# Crystals of three elements compared by volume per atom, elastic constant C12, Poisson's ratio and Debye temperature

We start from 7 crystals of three elements. For each of them the table gives the volume per atom, elastic constant C12, Poisson's ratio and Debye temperature, calculated at the LDA level with VASP 6.6.1.

| crystal | volume per atom (Å³) | C12 (GPa) | Poisson's ratio | elastic Debye temperature (K) |
|---|---|---|---|---|
| YInN2 (P3m1) | 16.09 | 118.81 | 0.367 | 314 |
| NaLi2As (Heusler) | 15.42 | 24.46 | 0.195 | 422 |
| KZnF3 (cubic perovskite) | 12.62 | 61.59 | 0.315 | 444 |
| AlIn3O6 (R3) | 11.27 | 168.48 | 0.313 | 512 |
| ScInO3 (R3c) | 11.87 | 168.50 | 0.328 | 520 |
| ScInO3 (R-3) | 11.85 | 171.24 | 0.325 | 527 |
| AlInO3 (R32) | 10.33 | 182.44 | 0.307 | 605 |

No crystal in the table exceeds YInN2 in volume per atom (16.09 Å³), and none falls below AlInO3 (10.33 Å³). In most cases, the crystal with the higher Debye temperature has the smaller volume per atom. Compare ScInO3 (R3c) with AlIn3O6. Although ScInO3 (R3c) has the higher Debye temperature of the two (520 K against 512 K), its volume per atom of 11.87 Å³ is larger than the 11.27 Å³ of AlIn3O6. The 4 crystals that contain oxygen have a mean volume per atom of 11.33 Å³, the others one of 14.71 Å³. One should expect LDA to give volumes slightly below the measured ones. The densities are then slightly too high.